For 12 crystals of space group Cmc2_1, the band gaps were calculated with PBEsol. The calculations were performed with Quantum ESPRESSO, and the results are collected in the table. The column for the mean atomic mass contains no calculated results, since this quantity is determined by the formula.

| crystal | mean atomic mass (u) | band gap (eV) |
|---|---|---|
| GePb3C2 | 119.71 | 0.0 |
| LiSnSb | 82.47 | 0.0 |
| BaFeF4 | 44.86 | 0.0 |
| GaCuO2 | 41.32 | 0.0 |
| CoO | 37.47 | 0.0 |
| Ag5BiS4 | 87.66 | 0.5 |
| MgZn2O3 | 33.84 | 1.4 |
| Li2SnS3 | 38.13 | 2.2 |
| BaMo2Se2O11 | 41.45 | 2.4 |
| Cs2VAgO4 | 61.08 | 2.7 |
| Mg2PN3 | 20.27 | 3.6 |
| Cs2LiVO4 | 48.46 | 4.0 |

When the crystals are compared by band gap, no consistent trend in the mean atomic mass is observed.